### Calculated density of states near the Fermi level and mean nearest-neighbour distance of crystals with the Heusler structure that contain silver

Listed here are the density of states near the Fermi level and mean nearest-neighbour distance of 11 crystals with the Heusler structure that contain silver, as obtained from PBE calculations run in SIESTA 5.4.2.

| crystal | DOS within 0.2 eV of the Fermi level (states/eV per atom) | mean nearest-neighbour distance (Å) |
|---|---|---|
| ScInAg2 | 0.41 | 2.947 |
| CaZn2Ag | 0.50 | 2.908 |
| LiAg2Sn | 0.24 | 2.904 |
| Ag2PdSn | 0.35 | 2.892 |
| CuAg2Sn | 0.22 | 2.873 |
| Zn2CdAg | 0.19 | 2.783 |
| Zn2AgAu | 0.23 | 2.731 |
| CuAgPt2 | 0.98 | 2.717 |
| Al2CuAg | 0.40 | 2.706 |
| LiZn2Ag | 0.26 | 2.687 |
| Ni2AgSn | 0.61 | 2.677 |

The mean nearest-neighbour distance does not follow the density of states near the Fermi level in any clear way here. Of the crystals in the table, ScInAg2 has the largest mean nearest-neighbour distance (2.947 Å) and Ni2AgSn the smallest (2.677 Å).